The table lists the net spin moment per atom, volume per atom and formation energy of 15 crystals of three elements, as calculated with PBE in VASP 6.6.1. The volumes given by PBE usually exceed measured values slightly. As a result, the densities are slightly too low.

\begin{tabular}{lrrrr}
\hline
crystal & structure & net moment per atom (μB) & volume per atom (Å³) & formation energy (eV/atom) \\
\hline
SrFe9Ge4 & I4/mcm & 1.3 & 14.1 & -0.13 \\
Cr3SbAs2 & Pm & 1.3 & 17.3 & -0.05 \\
Fe10Si6C & P-31m & 0.8 & 10.8 & -0.36 \\
Nb2FeCo3 & P6\_3/mmc & 0.4 & 12.9 & -0.16 \\
SrCo2As2 & I4/mmm & 0.2 & 18.4 & -0.61 \\
Cr2AsP7 & Cc & 0.2 & 15.8 & -0.24 \\
CrGa8W & C2/m & 0.2 & 15.8 & 0.10 \\
TiFeGe & Ima2 & 0.0 & 13.8 & -0.54 \\
Cr3Pd5Pb2 & R-3m & 0.0 & 17.1 & 0.01 \\
Ni6Pd14Bi7 & R-3 & 0.0 & 17.4 & -0.07 \\
Ga13Co4P4 & F-43m & 0.0 & 16.1 & -0.06 \\
Co5Si2B2 & P6\_3/mmc & 0.0 & 10.4 & -0.13 \\
Ca2Ni2Ge & Fdd2 & 0.0 & 19.4 & -0.43 \\
ZrCrP & Pnma & 0.0 & 15.0 & -0.95 \\
V2Fe3C2 & C2/c & 0.0 & 9.5 & -0.17 \\
\hline
\end{tabular}

No clear relation between the formation energy and the net spin moment per atom is seen in this table.